The electron affinity, minimum direct gap and ionisation energy given here for 12 films that contain silicon are results of PBE calculations run in CP2K. The crystal structures had been relaxed beforehand with a different method, PBEsol.

| crystal | crystal structure | film | electron affinity (eV) | minimum direct gap (eV) | ionisation energy (eV) |
|---|---|---|---|---|---|
| SiO2(100) | rutile | 4.2 Å | 4.4 | 4.80 | 9.14 |
| In2Si2O7(110) | C2/m | 5.2 Å | 5.1 | 2.27 | 7.25 |
| MgSiO3(100) | C2/m | 10.3 Å | 3.6 | 3.09 | 6.67 |
| Si4F(111) | – | 13 Å, H-capped, F at the surface | 5.7 | 1.48 | 6.61 |
| ZrSiO4(110) | F-43m | 8.8 Å | 4.8 | 1.01 | 5.81 |
| Si2Ge2SnC(100) | Imm2 | 3.6 Å | 3.9 | 0.87 | 4.75 |
| SiGeSn(100) | Ima2 | 6.2 Å, H-capped | 3.4 | 1.24 | 4.65 |
| Si3Ge(11-20) | R3m | 11.6 Å, H-capped | 3.5 | 1.07 | 4.60 |
| SiGe4Sn(010) | Imm2 | 6.2 Å, H-capped | 3.5 | 1.00 | 4.48 |
| SiGe3Sn2(100) | Imm2 | 8.3 Å, H-capped | 3.9 | 0.49 | 4.42 |
| Mg4SiGe(11-20) | R-3m | 9.0 Å | 3.4 | 0.47 | 3.85 |
| Mg2Si(111) | antifluorite | 14.6 Å | 2.5 | 1.54 | 3.26 |

The largest minimum direct gap in the table belongs to SiO2(100), at 4.80 eV, and the smallest to Mg4SiGe(11-20), at 0.47 eV. As a tendency, the minimum direct gap increases with the ionisation energy.

The tendency does not hold for Si2Ge2SnC(100) and Mg2Si(111). Although Si2Ge2SnC(100) has a higher ionisation energy, 4.75 eV against 3.26 eV, its minimum direct gap of 0.87 eV is smaller than the 1.54 eV of Mg2Si(111). The mean minimum direct gap is 2.79 eV for the 4 crystals that contain oxygen and 1.02 eV for the others.